**Overview of densities of states near the Fermi level in crystals of space group Cmmm**

We ran LDA calculations in FLEUR for 11 crystals of space group Cmmm, and the table shows the resulting densities of states near the Fermi level. The geometries going into these calculations come from a prior relaxation with PBEsol. Mean atomic masses are taken from the formulas and are not part of the calculated output.

```
crystal   mean atomic mass (u)  DOS within 0.2 eV of the Fermi level (states/eV per atom)
FeIr2Sn3                 132.7                                                       0.94
AlW                      105.4                                                       0.47
NbMo5                     95.4                                                       0.55
Fe3Cu                     57.8                                                       1.19
NbVSe4                    76.6                                                       0.76
FeCo2Sn3                  88.3                                                       1.09
Co3Cu                     60.1                                                       1.16
AgPd3                    106.8                                                       1.10
TiAl3                     32.2                                                       0.55
AgPt3                    173.3                                                       0.88
NbRuO4                    43.0                                                       0.69
```

If you sort by density of states near the Fermi level, Fe3Cu comes out on top with 1.19 states/eV per atom, while AlW sits at the bottom with 0.47 states/eV per atom. We see no clear connection between mean atomic mass and density of states near the Fermi level across these crystals. The mean density of states near the Fermi level is 1.07 states/eV per atom for the 3 crystals that contain iron and 0.77 states/eV per atom for all the others.